## Crystals that contain sulfur: calculated mean nearest-neighbour distance, density and minimum direct gap

What follows is a table of 17 crystals that contain sulfur together with their mean nearest-neighbour distance, density and minimum direct gap, each value calculated with r2SCAN in VASP.

| crystal | structure | mean nearest-neighbour distance (Å) | density (g/cm³) | minimum direct gap (eV) |
|---|---|---|---|---|
| Sn4PbTe3S2 | I4mm | 2.876 | 6.14 | 0.2 |
| In2Cu2TeS3 | C2 | 2.393 | 5.19 | 0.4 |
| Sn2Sb2Te3S2 | Cm | 2.754 | 5.38 | 0.4 |
| Cd2TeS | P3m1 | 2.625 | 5.29 | 0.5 |
| SnPb2Te2S | P-3m1 | 3.093 | 7.33 | 0.6 |
| Pb3TeSeS | P3m1 | 3.075 | 7.89 | 0.8 |
| Pb4Te2SeS | C2/m | 3.084 | 7.98 | 0.9 |
| KHgS | C2/m | 2.848 | 5.31 | 1.4 |
| Mg2Cd3TeS4 | I-4m2 | 2.529 | 4.10 | 1.5 |
| InAuS2 | R-3m | 2.368 | 6.54 | 1.5 |
| Mg2Zn2Te3S | Pmm2 | 2.549 | 4.36 | 1.7 |
| Zn3Cd2Se2S3 | R3m | 2.390 | 4.85 | 1.7 |
| Zn4SeS3 | P3m1 | 2.347 | 4.46 | 2.2 |
| Zn5Se2S3 | Cm | 2.356 | 4.65 | 2.3 |
| MgZn2S3 | R3m | 2.351 | 3.38 | 3.0 |
| Sr2SeS | R-3m | 3.065 | 4.06 | 3.2 |
| Mg5SeS4 | Cm | 2.459 | 2.35 | 3.7 |

For most pairs of crystals in the table, the one whose density is higher has the smaller minimum direct gap. Not every pair fits the tendency. The density of InAuS2 (6.54 g/cm³) is higher than that of In2Cu2TeS3 (5.19 g/cm³), but the minimum direct gap of InAuS2, 1.5 eV, is larger than the 0.4 eV found for In2Cu2TeS3.